Calculated densities of states near the Fermi level of crystals of space group P3m1

Listed below are 10 crystals of space group P3m1 with their densities of states near the Fermi level, as obtained from LDA calculations in CP2K. Prior to these calculations, all structures were relaxed with r2SCAN. The column for the mean atomic mass is derived from the chemical formula of each crystal.

```
crystal     mean atomic mass (u)  DOS within 0.2 eV of the Fermi level (states/eV per atom)
InAgSe2                       95                                                       0.20
Si4GeSnC4                     35                                                       0.10
Al3CuAg                       50                                                       0.31
Si3C                          24                                                       0.21
InSbAsN                       81                                                       0.06
Ga2In2AsN3                    61                                                       0.09
ZrTiVN3                       39                                                       0.51
InBP2                         47                                                       0.11
Si4SnC                        41                                                       0.19
GaInAsN                       68                                                       0.28
```

When the crystals are ordered by density of states near the Fermi level, the values of the mean atomic mass show no clear trend. The average density of states near the Fermi level differs between the 5 crystals that contain indium (0.15 states/eV per atom) and the rest of the table (0.26 states/eV per atom). At the upper end of the range of density of states near the Fermi level lies ZrTiVN3 with 0.51 states/eV per atom. At the lower end lies InSbAsN with 0.06 states/eV per atom.